### Calculated density, volume per atom and formation energy for crystals that contain gallium

Here we collect 10 crystals that contain gallium. For each, the density, volume per atom and formation energy were calculated with WC, using SIESTA.

\begin{tabular}{lrrrr}
\hline
crystal & structure & density (g/cm³) & volume per atom (Å³) & formation energy (eV/atom) \\
\hline
Al3Ga3As2P4 & Cm & 3.6 & 21.430 & -0.4645 \\
GaAlAs2 & Pmc2\_1 & 4.4 & 23.244 & -0.3896 \\
AlGa7As5P3 & Cm & 4.6 & 22.183 & -0.3646 \\
Ga4As3F3 & Cm & 5.0 & 18.797 & -1.2097 \\
GaInSbP & Cm & 5.1 & 27.363 & -0.1357 \\
ScAlGa2O6 & R3 & 5.1 & 9.953 & -2.7353 \\
GaIn3Sb4 & P-43m & 5.6 & 33.652 & -0.0787 \\
Y3GaN4 & R-3m & 6.2 & 13.183 & -1.6043 \\
GaCuO2 & R-3m & 6.2 & 10.992 & -1.3789 \\
Al3GaAg4O8 & R-3m & 6.5 & 11.379 & -1.8483 \\
\hline
\end{tabular}

The highest formation energy in the table belongs to GaIn3Sb4 (-0.0787 eV/atom). The lowest formation energy belongs to ScAlGa2O6 (-2.7353 eV/atom). There is a general tendency for the formation energy to be higher in crystals whose volume per atom is larger. An exception appears with GaAlAs2 and AlGa7As5P3. The formation energy of GaAlAs2 is lower (-0.3896 eV/atom, against -0.3646 eV/atom for AlGa7As5P3), even though GaAlAs2 has the larger volume per atom (23.244 Å³, against 22.183 Å³). The 3 crystals that contain oxygen have a mean formation energy of -1.9875 eV/atom, while the others have a mean of -0.6067 eV/atom.